# Density and maximum zone-centre phonon frequency without LO shift for a set of crystals that contain germanium

Below are calculated density and maximum zone-centre phonon frequency without LO shift for 14 crystals that contain germanium. The calculations used PET-OMAD-S and ran in UPET. One column needs no calculation. The mean atomic mass comes straight from the formula.

| crystal | mean atomic mass (u) | density (g/cm³) | max. phonon at Γ, no LO shift (cm⁻¹) |
|---|---|---|---|
| AuIrGe2 (Pmn2_1) | 133.6 | 13.47 | 252.03 |
| ZrTaSiGe (Pmmm) | 93.2 | 9.09 | 351.87 |
| TiTaSiGe (Pmm2) | 82.4 | 8.78 | 421.68 |
| BaAlGe (P-6m2) | 79.0 | 4.76 | 336.76 |
| Mo2Si3Ge (Amm2) | 58.1 | 7.07 | 387.99 |
| Ge3C (Cm) | 57.5 | 5.68 | 617.65 |
| ZrTi3Si2Ge2 (Pmm2) | 54.5 | 5.73 | 349.00 |
| Si8GeSn3 (Cm) | 54.5 | 3.86 | 458.27 |
| CaYGeH (P-6m2) | 50.7 | 3.91 | 1209.32 |
| Zr3Ge3N8 (R3) | 43.1 | 5.76 | 789.93 |
| LiBe2CdGe (P4/nmm) | 42.0 | 4.56 | 529.37 |
| Ge5C7 (P3m1) | 37.3 | 5.50 | 1139.75 |
| ZrSiGeN4 (Cm) | 35.4 | 5.37 | 963.56 |
| GeO2 (P4_12_12) | 34.9 | 3.91 | 903.11 |

The maximum zone-centre phonon frequency without LO shift ranges from 252.03 cm⁻¹ for AuIrGe2 up to 1209.32 cm⁻¹ for CaYGeH. Sort the crystals by mean atomic mass, and the maximum zone-centre phonon frequency without LO shift mostly falls as you go. TiTaSiGe and ZrTi3Si2Ge2 go against the trend. The mean atomic mass is 82.4 u for TiTaSiGe and 54.5 u for ZrTi3Si2Ge2. But the maximum zone-centre phonon frequency without LO shift is 421.68 cm⁻¹ for TiTaSiGe and 349.00 cm⁻¹ for ZrTi3Si2Ge2, so it is higher for TiTaSiGe.